**Calculated band gap and density for crystals that contain gold**

Here are band gap and density for 8 crystals that contain gold. None of these are measured. They were calculated with HSE06 in VASP. The mean atomic mass is not a calculated result. It follows from the formula.

```
crystal            band gap (eV)  density (g/cm³)  mean atomic mass (u)
AuSn (CsCl type)            0.00             12.0                   158
AgAu (CsCl type)            0.00             14.3                   152
AuPd (CsCl type)            0.00             15.4                   152
Ba2AuAs (Heusler)           0.94              7.1                   137
Sr2AuAs (Heusler)           0.80              6.7                   112
ScAuSe2 (R-3m)              1.79              6.3                   100
Au2SiPbS4 (I222)            2.34              6.2                    95
Ca2AuAs (Heusler)           0.33              6.1                    88
```

As a rule, a larger band gap comes with a lower mean atomic mass. The rule is not strict. Ba2AuAs and Ca2AuAs are one exception. The band gap of Ba2AuAs is larger (0.94 eV against 0.33 eV). But its mean atomic mass is higher (137 u against 88 u).